Calculated transverse speed of sound and volume per atom for crystals of three elements

The table below lists the transverse speed of sound and volume per atom of 9 crystals of three elements, calculated with LDA in VASP.

```
crystal      structure  transverse speed of sound (km/s)  volume per atom (Å³)
TiV2B6            R-3m                              7.29                 7.732
BeGeN2           I-42d                              5.44                 9.127
Al3AsP2          I-4m2                              3.94                20.902
B6Sb5As           P3m1                              3.89                16.933
LiIr2Si        Heusler                              3.11                11.821
ZrPtSi    half-Heusler                              2.70                18.416
GaAlSb2          P-4m2                              2.51                28.327
Zn3HgSe4         P-43m                              1.99                23.176
Mg4Te3Se         P-43m                              1.84                30.591
```

Of the crystals in the table, Mg4Te3Se has the largest volume per atom, 30.591 Å³, and TiV2B6 the smallest, 7.732 Å³. We can see a general tendency here: where the volume per atom is larger, the transverse speed of sound is mostly lower. Al3AsP2 is one case that doesn't fit. Its volume per atom of 20.902 Å³ is larger than the 11.821 Å³ of LiIr2Si. Its transverse speed of sound of 3.94 km/s is higher than the 3.11 km/s of LiIr2Si.